Comparing band gap and Young's modulus across crystals of space group P-43m

I calculated the band gap and Young's modulus of 9 crystals of space group P-43m with r2SCAN. The program used was VASP. The results are collected in the table.

\begin{tabular}{lrr}
\hline
crystal & band gap (eV) & Young's modulus (GPa) \\
\hline
BeCu3S4 & 0.00 & 89.0 \\
Sn5C3 & 0.00 & 109.7 \\
In4PN3 & 0.00 & 119.0 \\
CdHg3Te4 & 0.00 & 36.1 \\
B4P3N & 0.73 & 439.6 \\
Mn3BeSe4 & 1.12 & 61.5 \\
Ga4As3P & 1.25 & 122.6 \\
Ag4Br3Cl & 1.51 & 5.8 \\
MnBe3Se4 & 2.02 & 97.1 \\
\hline
\end{tabular}

In this table, the band gap and the Young's modulus are not clearly related.